The values in the table below are the densities of states near the Fermi level of 6 crystals of four elements, calculated with WC using GPAW. The crystal structures themselves had been relaxed beforehand with PBE+D3(BJ). The mean atomic mass is listed only for reference, since it follows from the formula rather than from the calculations.

```
crystal             DOS within 0.2 eV of the Fermi level (states/eV per atom)  mean atomic mass (u)
Sc2Bi2As3I3 (C2/m)                                                        0.2                111.33
LaYC2I2 (Cm)                                                              0.3                 84.27
ReMoSe2S2 (P3m1)                                                          0.5                 84.04
ScNbSb2Cl2 (P-6m2)                                                        0.8                 75.38
ScNbAs2Cl2 (P-6m2)                                                        0.6                 59.77
ScNbP2Cl2 (P-6m2)                                                         0.6                 45.12
```

The mean atomic mass and the density of states near the Fermi level broadly run against each other here, so that a higher mean atomic mass usually comes with a lower density of states near the Fermi level. An example that does not follow the pattern is ScNbSb2Cl2, whose mean atomic mass of 75.38 u exceeds the 45.12 u of ScNbP2Cl2, while the density of states near the Fermi level of ScNbSb2Cl2 (0.8 states/eV per atom) is higher than that of ScNbP2Cl2 (0.6 states/eV per atom). Averaged over the 3 crystals that contain niobium, the density of states near the Fermi level is 0.7 states/eV per atom, compared with 0.3 states/eV per atom for the rest. The highest density of states near the Fermi level belongs to ScNbSb2Cl2 and the lowest density of states near the Fermi level belongs to Sc2Bi2As3I3, with values of 0.8 states/eV per atom and 0.2 states/eV per atom.